For 8 crystals that contain antimony, the estimated Vickers hardness and minimum optical phonon frequency were calculated in SIESTA at the WC level and are listed below.

```
crystal     structure  estimated Vickers hardness (GPa)  min. optical phonon at Γ (cm⁻¹)
B2SbAs           P3m1                              14.9                            104.6
Al2SbAs          P3m1                               4.8                             53.7
AlIn2SbAs2       Imm2                               4.2                             51.3
AlSb         wurtzite                               4.3                             45.2
Ga2SbAs          P3m1                               4.9                             42.2
GaSb         wurtzite                               4.5                             37.2
In4Sb3P         P-4m2                               3.4                             33.7
InSb         wurtzite                               3.0                             28.3
```

Of all entries, B2SbAs has the highest minimum optical phonon frequency at 104.6 cm⁻¹, while InSb has the lowest at 28.3 cm⁻¹. Crystals with a higher minimum optical phonon frequency mostly have a higher estimated Vickers hardness as well, though not in every case. One exception: AlIn2SbAs2 has the higher minimum optical phonon frequency (51.3 cm⁻¹ against 42.2 cm⁻¹ for Ga2SbAs), yet its estimated Vickers hardness (4.2 GPa) is lower than that of Ga2SbAs (4.9 GPa). Splitting the table, the 4 crystals that contain arsenic average 63.0 cm⁻¹ in minimum optical phonon frequency, while the remaining ones average 36.1 cm⁻¹.